Calculated maximum zone-centre phonon frequency without LO shift, volume per atom and minimum optical phonon frequency of crystals of two elements

Below are 11 crystals of two elements with their maximum zone-centre phonon frequency without LO shift, volume per atom and minimum optical phonon frequency. All values are calculated, with PET-OMat-S in UPET 0.3.1.

```
crystal             max. phonon at Γ, no LO shift (cm⁻¹)  volume per atom (Å³)  min. optical phonon at Γ (cm⁻¹)
SiC3 (P3m1)                                         1084                 8.199                            327.7
Rh2O3 (R-3c)                                         595                10.821                            186.6
Co3Pd (P-6m2)                                        279                12.145                             90.5
PdRu4 (P-3m1)                                        260                14.059                             41.5
TaSi2 (I4/mmm)                                       341                14.770                            258.9
AlPt3 (Cu3Au type)                                   205                15.036                             96.2
Ge3C (R3m)                                           595                17.628                             87.9
Ga2Ag (P4/mmm)                                       219                18.735                             40.1
Si3Ge13 (P3m1)                                       378                23.135                             33.9
SnO2 (P6_222)                                        860                23.148                           -134.5
SiPb11 (P1)                                          110                31.200                             17.3
```

Crystals with a larger volume per atom mostly have a lower minimum optical phonon frequency. I note TaSi2 and Co3Pd as one departure from the rule. The volume per atom of TaSi2 (14.770 Å³) is larger than that of Co3Pd (12.145 Å³), and still its minimum optical phonon frequency, 258.9 cm⁻¹, is higher than 90.5 cm⁻¹. I find another exception in AlPt3 versus PdRu4. The volume per atom is larger for AlPt3, 15.036 Å³ against 14.059 Å³, but the minimum optical phonon frequency of AlPt3 (96.2 cm⁻¹) is higher than that of PdRu4 (41.5 cm⁻¹). No crystal here has a volume per atom above that of SiPb11 (31.200 Å³) or below that of SiC3 (8.199 Å³).

A negative value among the phonon frequencies below marks an imaginary frequency, and a structure with such a mode is not stable in this form.